### Table: density of states near the Fermi level and mean nearest-neighbour distance of crystals of space group R3m

Below are density of states near the Fermi level and mean nearest-neighbour distance of 14 crystals of space group R3m. All values come from PBEsol calculations run in GPAW.

| crystal | DOS within 0.2 eV of the Fermi level (states/eV per atom) | mean nearest-neighbour distance (Å) |
|---|---|---|
| Si3C | 0.23 | 2.0150 |
| SiGe2C | 0.27 | 2.1032 |
| HfTaVC2 | 0.40 | 2.1494 |
| CdCoS2 | 0.57 | 2.2708 |
| Sb2CS | 0.28 | 2.3094 |
| GeSn2C | 0.19 | 2.3157 |
| Sc2TeSeO | 0.17 | 2.4638 |
| Zn2AuIrGe2 | 0.41 | 2.5258 |
| AlAuTe2 | 0.21 | 2.6360 |
| TaGe2Sb | 0.54 | 2.6369 |
| Cd2SbCl | 0.19 | 2.7364 |
| AlGaBi2 | 0.05 | 2.7414 |
| Li4InAu2Sn | 0.28 | 2.7849 |
| In2Cd4AgIr | 0.36 | 2.8462 |

In this set, the density of states near the Fermi level does not follow the mean nearest-neighbour distance in any clear way.